For 13 crystals that contain silver, the table gives the density of states near the Fermi level, volume per atom and Fermi velocity calculated with optB88-vdW in VASP 6.6.1. Unlike the other columns, the mean atomic mass comes directly from the formula.

| crystal | structure | DOS within 0.2 eV of the Fermi level (states/eV per atom) | mean atomic mass (u) | volume per atom (Å³) | mean Fermi velocity (×10⁵ m/s) |
|---|---|---|---|---|---|
| CuAgRhIr | P3m1 | 0.98 | 116.64 | 14.66 | 3.657 |
| TiAg | I4_1/amd | 0.96 | 77.87 | 17.26 | 2.737 |
| ScAg | CsCl type | 0.85 | 76.41 | 19.90 | 4.283 |
| TiIn2Ag | P3m1 | 0.74 | 96.34 | 21.33 | 2.686 |
| Lu2TlAg | Heusler | 0.70 | 165.55 | 23.95 | 2.876 |
| AlNi2Ag | F-43m | 0.57 | 63.06 | 13.16 | 5.713 |
| AlAg | CsCl type | 0.44 | 67.43 | 16.98 | 9.594 |
| AgS2N | Imm2 | 0.42 | 46.50 | 18.48 | 4.508 |
| AlCuAgPt | Pmmm | 0.37 | 98.37 | 14.82 | 7.340 |
| AlAg | I4_1/amd | 0.36 | 67.43 | 17.04 | 10.446 |
| LiAg | I4_1/amd | 0.33 | 57.41 | 16.15 | 8.601 |
| MgAg | CsCl type | 0.29 | 66.09 | 18.17 | 12.900 |
| LiAg2Sn | Heusler | 0.24 | 85.35 | 18.58 | 11.478 |

Of all entries, CuAgRhIr has the highest density of states near the Fermi level, at 0.98 states/eV per atom, and LiAg2Sn the lowest, at 0.24 states/eV per atom. As a rule, a higher Fermi velocity goes with a lower density of states near the Fermi level in this table, though not in every case. Not every pair follows this. For CuAgRhIr, the Fermi velocity is higher than for TiIn2Ag (3.657 ×10⁵ m/s against 2.686 ×10⁵ m/s), but the density of states near the Fermi level is higher (0.98 states/eV per atom against 0.74 states/eV per atom). Another such case involves ScAg and Lu2TlAg. Although the Fermi velocity of ScAg (4.283 ×10⁵ m/s) is higher than that of Lu2TlAg (2.876 ×10⁵ m/s), the density of states near the Fermi level of ScAg is higher, at 0.85 states/eV per atom compared with 0.70 states/eV per atom.